For 20 crystals of space group I4/mmm that contain carbon, I calculated the density of states near the Fermi level and lattice parameter a with r2SCAN in the unnamed code, and the results are in the table below.

```
crystal    DOS within 0.2 eV of the Fermi level (states/eV per atom)   a (Å)
Ti3CN2                                                          0.34  3.0077
Nb2VCN2                                                         0.49  3.0584
Nb2MoCN2                                                        0.51  3.1064
Nb3CN2                                                          0.46  3.1383
HfTi2C3                                                         0.13  3.1521
Hf3CN2                                                          0.23  3.2211
Zr3CN2                                                          0.26  3.2675
Ga2BC2                                                          0.15  3.2972
Zr2HfC3                                                         0.12  3.3151
Sc2AlC2                                                         0.51  3.3188
Sc2BC2                                                          0.35  3.3333
Sc2GaC2                                                         0.38  3.3453
LuC2                                                            0.22  3.5574
PaC2                                                            0.76  3.6235
Ti3MoC4                                                         0.29  4.3187
Ti3WC4                                                          0.28  4.3202
Nb4CN2                                                          0.45  4.4224
TaNb3C2N2                                                       0.40  4.4389
HfTa3C4                                                         0.27  4.4995
Hf2Nb2C3                                                        0.59  4.5697
```

No clear link shows up between the lattice parameter a and the density of states near the Fermi level in this set. For Nb2MoCN2 and HfTi2C3, a similar lattice parameter a (3.1064 Å, 3.1521 Å) goes with a clearly different density of states near the Fermi level (0.51 states/eV per atom, 0.13 states/eV per atom). The series Ti3CN2 3.0077 Å, Zr3CN2 3.2675 Å, Hf3CN2 3.2211 Å replaces one element by the next one down its group, and the lattice parameter a goes up at some steps and down at others. Looking at lattice parameter a, Hf2Nb2C3 comes out highest at 4.5697 Å and Ti3CN2 lowest at 3.0077 Å. Whether all of these crystals can be made is not something these calculations tell us. Some are known only on paper.